### Mean nearest-neighbour distance, density and formation energy calculated for crystals of space group P6_3/mmc that contain chromium

In this example, 10 crystals of space group P6_3/mmc that contain chromium are compared. Their mean nearest-neighbour distance, density and formation energy were calculated with r2SCAN, using VASP.

| crystal | mean nearest-neighbour distance (Å) | density (g/cm³) | formation energy (eV/atom) |
|---|---|---|---|
| MgCrN2 | 2.03 | 5.056 | −0.826 |
| Cr2AlN | 2.18 | 5.165 | −0.393 |
| Cr2AlB | 2.16 | 5.235 | 0.025 |
| Cr2AlSi | 2.53 | 5.359 | 0.174 |
| CrN | 2.01 | 6.825 | −0.498 |
| Cr2GeC | 2.13 | 7.101 | 0.065 |
| Cr3Ge | 2.45 | 7.892 | 0.249 |
| CrMoN2 | 2.06 | 8.107 | −0.451 |
| HfCr2 | 2.61 | 10.767 | 0.118 |
| Cr3Pt | 2.46 | 11.620 | 0.227 |

Of all crystals in the table, HfCr2 has the largest mean nearest-neighbour distance, 2.61 Å, while CrN has the smallest mean nearest-neighbour distance, 2.01 Å. A higher formation energy mostly goes with a larger mean nearest-neighbour distance in this table, but not in every case. An exception to this tendency is formed by Cr3Ge and HfCr2. The formation energy of Cr3Ge is higher (0.249 eV/atom against 0.118 eV/atom), yet its mean nearest-neighbour distance (2.45 Å) is smaller than that of HfCr2 (2.61 Å). Another exception is seen when Cr2GeC is compared with Cr2AlN. Although the formation energy of Cr2GeC is higher (0.065 eV/atom versus −0.393 eV/atom), the mean nearest-neighbour distance of Cr2GeC is smaller, with 2.13 Å against 2.18 Å.